**Calculated ionisation energy and band gap for films with (11-20) faces**

The ionisation energy and band gap of 10 films with (11-20) faces were computed in GPAW 26.7.0 at the PBE level and are listed here.

```
crystal             crystal structure                    film  ionisation energy (eV)  band gap (eV)
ZnS(11-20)                   wurtzite                   3.8 Å                   6.329            3.1
Cs2PtC2(11-20)                  P-3m1                  11.5 Å                   1.895            0.7
CsGeBr3(11-20)                    R3m                  16.0 Å                   5.571            2.0
Si3Sn(11-20)                     P3m1        10.1 Å, H-capped                   4.579            1.1
AlBN2(11-20)                      R3m                   5.7 Å                   5.306            2.6
Na2PtC2(11-20)                  P-3m1                   9.1 Å                   3.451            0.2
Ge3Sn(11-20)                      R3m        10.6 Å, H-capped                   4.441            0.4
GaAlAs2(11-20)                   P3m1                   8.1 Å                   5.349            1.6
Mg2Zn8Te5S5(11-20)                  –  8 Å, Te at the surface                   5.596            2.3
InAuTe2(11-20)                   P3m1                   4.6 Å                   5.379            1.6
```

- The highest ionisation energy in the table belongs to ZnS(11-20), at 6.329 eV, and the lowest to Cs2PtC2(11-20), at 1.895 eV.
- Where the ionisation energy is higher, the band gap is usually larger too.
- The tendency fails for CsGeBr3(11-20) and AlBN2(11-20). Although CsGeBr3(11-20) has the higher ionisation energy, 5.571 eV against 5.306 eV, its band gap of 2.0 eV is smaller than the 2.6 eV of AlBN2(11-20).